# Band gaps of crystals of space group P3m1 from calculation

The table below lists the band gaps of 8 crystals of space group P3m1, calculated at the PBEsol level with FLEUR. The mean atomic mass requires no calculation, as it is fixed by the chemical formula.

| crystal | mean atomic mass (u) | band gap (eV) |
|---|---|---|
| FeCoNi | 58 | 0.000 |
| Co4NiRh | 66 | 0.000 |
| Al2InN3 | 35 | 1.159 |
| MgZn3S4 | 44 | 2.219 |
| MnFePd9Pt | 105 | 0.000 |
| Co2AgRh | 82 | 0.000 |
| ScBN2 | 21 | 1.912 |
| Zn3BeSeS3 | 48 | 1.945 |

In general, a higher mean atomic mass goes along with a smaller band gap in this set. Not all pairs follow the trend. For MgZn3S4, the mean atomic mass is higher than for ScBN2 (44 u against 21 u), while the band gap of MgZn3S4 (2.219 eV) is larger than that of ScBN2 (1.912 eV). Another case of this kind is Zn3BeSeS3, whose mean atomic mass of 48 u exceeds the 35 u of Al2InN3, yet whose band gap of 1.945 eV is larger than the corresponding 1.159 eV.